Calculations with LDA in VASP 6.6.1 supplied the defect formation energy and density of states near the Fermi level shown here for 9 point defects in crystals that contain carbon.

| crystal | crystal structure | defect | defect formation energy (eV) | DOS within 0.4 eV of the Fermi level (states/eV per atom) |
|---|---|---|---|---|
| Zr2AlC | P6_3/mmc | Al interstitial, cell of 33 atoms | -0.986 | 0.4 |
| Si4Ge2SnC3 | R3m | C-on-Ge antisite (3-fold site), cell of 30 atoms | -0.959 | 0.1 |
| Nb2GaC | P6_3/mmc | H interstitial, cell of 33 atoms | 0.040 | 0.4 |
| Si2GeC | R3m | Li interstitial, cell of 33 atoms | 0.993 | 0.2 |
| TiAlWC | P-3m1 | W vacancy, cell of 31 atoms | 1.151 | 0.3 |
| Ta2W2CN3 | Cmm2 | C vacancy, cell of 31 atoms | 2.870 | 0.3 |
| TaC | WC type | Ta vacancy, cell of 35 atoms | 4.700 | 0.6 |
| Ta2Nb4C3 | Cm | Ta vacancy (site 2 of 2), cell of 26 atoms | 5.143 | 0.5 |
| HfTa2C3 | Immm | Hf vacancy, cell of 29 atoms | 6.096 | 0.2 |

Here, density of states near the Fermi level and defect formation energy show no consistent connection. Values of density of states near the Fermi level range from 0.1 states/eV per atom for the C-on-Ge antisite in Si4Ge2SnC3 up to 0.6 states/eV per atom for the Ta vacancy in TaC.

Neutral defects only, with energies for atoms exchanged with the pure elements.